Calculations with revTPSS in VASP give the effective hole mass and band gap of the 10 crystals of four elements collected in the table. All structures had first been relaxed with PBE, and the calculations were then done on them. The mean atomic mass follows from the formula of each crystal and is not among the calculated results.

| crystal | hole mass (mₑ) | band gap (eV) | mean atomic mass (u) |
|---|---|---|---|
| AlGaSbAs (R3m) | 0.1 | 0.5 | 73 |
| Sc3InBN5 (R3m) | 0.6 | 0.8 | 33 |
| AlGa2In3P6 (Pm) | 0.2 | 1.1 | 58 |
| Sc3GaInN5 (R3m) | 0.6 | 1.1 | 39 |
| SiGe2SnO8 (P2/m) | 1.4 | 1.6 | 35 |
| RbZr2InO6 (I-42m) | 1.4 | 1.7 | 48 |
| Al2GaBN4 (P3m1) | 0.7 | 3.2 | 24 |
| Cs2KScH6 (Fm-3m) | 1.2 | 3.4 | 36 |
| LuYAl2O6 (P-3m1) | 1.1 | 3.6 | 41 |
| KLaZr2O6 (I-42m) | 1.3 | 3.8 | 46 |

By and large, band gap and effective hole mass rise together in this table, with a larger band gap usually meaning a larger effective hole mass. An exception is LuYAl2O6: its band gap is larger than that of SiGe2SnO8 (3.6 eV against 1.6 eV), yet its effective hole mass is smaller (1.1 mₑ against 1.4 mₑ). Cs2KScH6 and RbZr2InO6 also run against the tendency. Although the band gap of Cs2KScH6 is larger (3.4 eV, compared with 1.7 eV for RbZr2InO6), its effective hole mass is smaller, at 1.2 mₑ as opposed to 1.4 mₑ. Dividing the table into the 4 crystals that contain gallium and those that do not gives mean effective hole mass values of 0.4 mₑ and 1.2 mₑ respectively. These calculations cannot tell us whether every crystal listed can be made in practice, and several exist only on paper.